For 10 crystals that contain oxygen, the Young's modulus and band gap were calculated with BEEF-vdW using VASP 6.6.1 and are given below. The mean atomic mass is not a calculated result but follows directly from the formula.

<table>
<tr><th>crystal</th><th>Young's modulus (GPa)</th><th>mean atomic mass (u)</th><th>band gap (eV)</th></tr>
<tr><td>BiO2 (C2/c)</td><td>74.8</td><td>80.33</td><td>1.11</td></tr>
<tr><td>BiO2 (I4_1/amd)</td><td>48.0</td><td>80.33</td><td>0.00</td></tr>
<tr><td>ScAuO2 (R-3m)</td><td>115.3</td><td>68.48</td><td>1.82</td></tr>
<tr><td>Y3ScO (Pm-3m)</td><td>64.1</td><td>65.53</td><td>0.00</td></tr>
<tr><td>Y3AlO (Pm-3m)</td><td>126.6</td><td>61.94</td><td>0.00</td></tr>
<tr><td>Sr2Sb2S3O2 (C2/m)</td><td>50.9</td><td>60.77</td><td>1.22</td></tr>
<tr><td>SnO2 (I-42d)</td><td>14.6</td><td>50.24</td><td>2.21</td></tr>
<tr><td>Sr2NbAlO6 (Fm-3m)</td><td>256.9</td><td>39.11</td><td>3.03</td></tr>
<tr><td>TiO2 (Fd-3m)</td><td>47.2</td><td>26.62</td><td>3.20</td></tr>
<tr><td>SiO2 (I-42d)</td><td>68.9</td><td>20.03</td><td>5.75</td></tr>
</table>

A plot of the mean atomic mass against the Young's modulus would show no clear trend for this set. Sr2NbAlO6 shows the highest Young's modulus in the table, 256.9 GPa, while SnO2 shows the lowest, 14.6 GPa.